## Gap between filled and empty levels, change in volume per atom and distance to the site's neighbours of rubidium-doped crystals that contain chlorine

Using VASP 6.6.1 at the PBEsol level, the gap between filled and empty levels, change in volume per atom and distance to the site's neighbours were computed for 6 rubidium-doped crystals that contain chlorine, and the table below reports them.

```
crystal,crystal structure,defect,gap between filled and empty levels (eV),change in volume (%),mean distance to neighbours (Å)
CaClF,P4/nmm,"Rb-doped, cell of 24 atoms",0.0,5.8,2.70
KClO3,R3m,"Rb-doped, cell of 35 atoms",5.0,1.1,3.01
K2NaCl3,P-3m1,"Rb-doped, cell of 24 atoms",4.9,1.3,3.16
CsCl,rock salt,"Rb-doped, cell of 32 atoms",4.9,-0.9,3.36
K2PtCl6,Fm-3m,"Rb-doped, cell of 36 atoms",1.7,0.7,3.47
Cs2LiYCl6,Fm-3m,"Rb-doped, cell of 40 atoms",4.8,-0.4,3.63
```

Looking at the distance to the site's neighbours column, Rb-doped Cs2LiYCl6 stands at the top with 3.63 Å, whereas Rb-doped CaClF, at 2.70 Å, has the smallest distance to the site's neighbours of the table. The two properties tend to move in opposite directions: where the distance to the site's neighbours is larger, the change in volume per atom is usually smaller. Not every pair fits the tendency. The distance to the site's neighbours of Rb-doped K2NaCl3 (3.16 Å) is larger than that of Rb-doped KClO3 (3.01 Å), but the change in volume per atom of Rb-doped K2NaCl3, 1.3 %, is larger than the 1.1 % found for Rb-doped KClO3.